For 10 crystals that contain silicon, the density, mean nearest-neighbour distance and bulk modulus given in the table were obtained from PET-OMat-S calculations performed with UPET. The mean atomic mass is not a calculated result but follows directly from the chemical formula.

| crystal | structure | density (g/cm³) | mean atomic mass (u) | mean nearest-neighbour distance (Å) | bulk modulus (GPa) |
|---|---|---|---|---|---|
| Sc6SiSnB | P-6 | 3.9 | 47.48 | 2.70 | 78.0 |
| MoSiGe | Cmcm | 7.5 | 65.55 | 2.65 | 176.1 |
| Zr2SiGeS2 | P-4m2 | 5.5 | 57.88 | 2.64 | 120.0 |
| La4MnFe3Si4 | I-42m | 6.0 | 74.20 | 2.55 | 64.7 |
| Li2ZnSi3 | P3m1 | 2.9 | 27.25 | 2.51 | 66.3 |
| Pt2Ir2SiGe | P3m1 | 15.4 | 145.89 | 2.48 | 186.8 |
| PdPt3Si2Ge2 | P1 | 11.6 | 111.64 | 2.47 | 146.2 |
| MnCo2Si | Heusler | 7.5 | 50.22 | 2.44 | 208.9 |
| Cd2SiGeO6 | R-3 | 6.9 | 42.15 | 1.93 | 196.7 |
| ZrSi2GeSn2N8 | Pm | 4.8 | 40.68 | 1.86 | 129.1 |

Across the table, the density generally follows the mean atomic mass: where the mean atomic mass is higher, the density is usually higher too. For La4MnFe3Si4 and MnCo2Si the tendency does not hold. With 74.20 u, the mean atomic mass of La4MnFe3Si4 is higher than the 50.22 u of MnCo2Si, yet its density, 6.0 g/cm³, is lower than 7.5 g/cm³. Although its atoms are heavier, La4MnFe3Si4 is the less dense of the two because they take up more room, with a volume per atom of 20.45 Å³ against 11.16 Å³ for MnCo2Si.